### Calculated density and lattice parameter a of crystals with the cubic perovskite structure

Calculations with RPBE in VASP provided the density and lattice parameter a of 9 crystals with the cubic perovskite structure, which are summarized in the table below. Only the mean atomic mass is not a calculated quantity here. It is fixed by the formula.

```json
[
  {"crystal": "CsSnI3", "density (g/cm³)": 3.928, "a (Å)": 6.44, "mean atomic mass (u)": 126.46},
  {"crystal": "CsPbCl3", "density (g/cm³)": 3.696, "a (Å)": 5.85, "mean atomic mass (u)": 89.29},
  {"crystal": "BaMoO3", "density (g/cm³)": 6.759, "a (Å)": 4.10, "mean atomic mass (u)": 56.26},
  {"crystal": "BaZrB3", "density (g/cm³)": 4.125, "a (Å)": 4.72, "mean atomic mass (u)": 52.20},
  {"crystal": "BaTiO3", "density (g/cm³)": 5.754, "a (Å)": 4.07, "mean atomic mass (u)": 46.64},
  {"crystal": "CsCaF3", "density (g/cm³)": 3.704, "a (Å)": 4.69, "mean atomic mass (u)": 46.00},
  {"crystal": "BaLiF3", "density (g/cm³)": 4.754, "a (Å)": 4.13, "mean atomic mass (u)": 40.25},
  {"crystal": "SrVO3", "density (g/cm³)": 5.202, "a (Å)": 3.91, "mean atomic mass (u)": 37.31},
  {"crystal": "KFeF3", "density (g/cm³)": 3.304, "a (Å)": 4.24, "mean atomic mass (u)": 30.39}
]
```

Among these crystals, CsSnI3 has the largest lattice parameter a (6.44 Å), while SrVO3 has the smallest (3.91 Å). There is a general tendency for the lattice parameter a to be smaller in crystals whose density is higher. An exception is found in CsSnI3 and KFeF3. The density is 3.928 g/cm³ for CsSnI3 and 3.304 g/cm³ for KFeF3, so CsSnI3 has the higher density, while its lattice parameter a, 6.44 Å, is larger than that of KFeF3, 4.24 Å. The 3 crystals that contain caesium have a mean lattice parameter a of 5.66 Å, the others one of 4.20 Å.